### Comparing crystals that contain cadmium by effective electron masses

In this example, VASP and PBEsol were used to calculate the effective electron masses for 7 crystals that contain cadmium, and the results are collected in the table below. Unlike the other columns, the mean atomic mass comes from the formula alone, not from the calculations.

| crystal | structure | electron mass (mₑ) | mean atomic mass (u) |
|---|---|---|---|
| Sr3CdF8 | Pm-3m | 0.551 | 43.94 |
| Mg2ZnCdO4 | R-3m | 0.251 | 36.30 |
| Zn2Cd3Se2S3 | Cm | 0.103 | 72.21 |
| ZnIn4CdSe8 | C2 | 0.095 | 90.63 |
| Cd6TeSeS4 | Cm | 0.081 | 84.11 |
| Mg2ZnCdHg2Te6 | Pmn2_1 | 0.062 | 116.10 |
| Mg2CdHg2Te5 | C222_1 | 0.062 | 120.02 |

Splitting the table into two groups helps. Those that contain tellurium, 3 crystals in all, average 0.068 mₑ in effective electron mass, compared with 0.250 mₑ for the rest. Next, compare effective electron mass and mean atomic mass. In this table, a larger effective electron mass usually goes along with a lower mean atomic mass. Exceptions do occur, such as Sr3CdF8 compared with Mg2ZnCdO4. With 0.551 mₑ against 0.251 mₑ, Sr3CdF8 has the larger effective electron mass, but its mean atomic mass (43.94 u) is higher than that of Mg2ZnCdO4 (36.30 u).